Density of states near the Fermi level and distance to the site's neighbours in a set of point defects in crystals that contain germanium

The table below gives the density of states near the Fermi level and distance to the site's neighbours of 7 point defects in crystals that contain germanium, calculated with MS2 in GPAW.

| crystal | crystal structure | defect | DOS within 0.4 eV of the Fermi level (states/eV per atom) | mean distance to neighbours (Å) |
|---|---|---|---|---|
| NiPdSiGe | Pmm2 | 25% Sn | 0.283 | 2.6879 |
| In2GeTe4 | – | 25% Cl, sheet | 0.388 | 3.0903 |
| Si2GeSn | P3m1 | 25% In | 0.142 | 2.7478 |
| GeSn | zinc blende | 25% In | 0.308 | 2.6220 |
| BaHfGe2Cl | Cc | 25% Sn | 0.416 | 2.8332 |
| TiGe2 | Fddd | 25% Ta | 0.310 | 2.7755 |
| Si2GeC | P3m1 | 25% Ga | 0.158 | 2.3986 |

Of the crystals listed, In2GeTe4 with 25% Cl has the largest distance to the site's neighbours, at 3.0903 Å, and Si2GeC with 25% Ga the smallest distance to the site's neighbours, at 2.3986 Å. On balance, a higher density of states near the Fermi level goes with a larger distance to the site's neighbours in this set. GeSn with 25% In and Si2GeSn with 25% In illustrate an exception: the density of states near the Fermi level of GeSn with 25% In (0.308 states/eV per atom) is higher than that of Si2GeSn with 25% In (0.142 states/eV per atom), but the distance to the site's neighbours of GeSn with 25% In (2.6220 Å) is smaller than that of Si2GeSn with 25% In (2.7478 Å).